### Calculated formation energy, density and lattice parameter c of crystals of space group R3m that contain bromine

Calculated values of the formation energy, density and lattice parameter c for 9 crystals of space group R3m that contain bromine are summarized below. The calculations used LDA as implemented in CP2K 2026.2.

```
crystal    formation energy (eV/atom)  density (g/cm³)   c (Å)
ZnHgAsBr                       -0.269             6.30  20.225
Mn2SbBr                         0.037             6.09  22.106
ZnCdAsBr                       -0.329             5.06  20.021
Zn2PBr                         -0.482             4.49  19.983
MgCuPBr                        -0.589             4.23  19.893
K2SI3Br3                       -1.076             4.21  17.931
Ga2PBr                         -0.344             4.18  23.302
Y2MgP2Br2                      -1.398             3.70  20.230
CaZnAsBr                       -0.672             3.41  19.725
```

The formation energy ranges from -1.398 eV/atom for Y2MgP2Br2 to 0.037 eV/atom for Mn2SbBr. As a rule, though not without exceptions, the crystals with the higher formation energies also show the higher densities. Compared with MgCuPBr, Ga2PBr has a higher formation energy (-0.344 eV/atom versus -0.589 eV/atom) but a density that is lower (4.18 g/cm³ versus 4.23 g/cm³), contrary to the general tendency.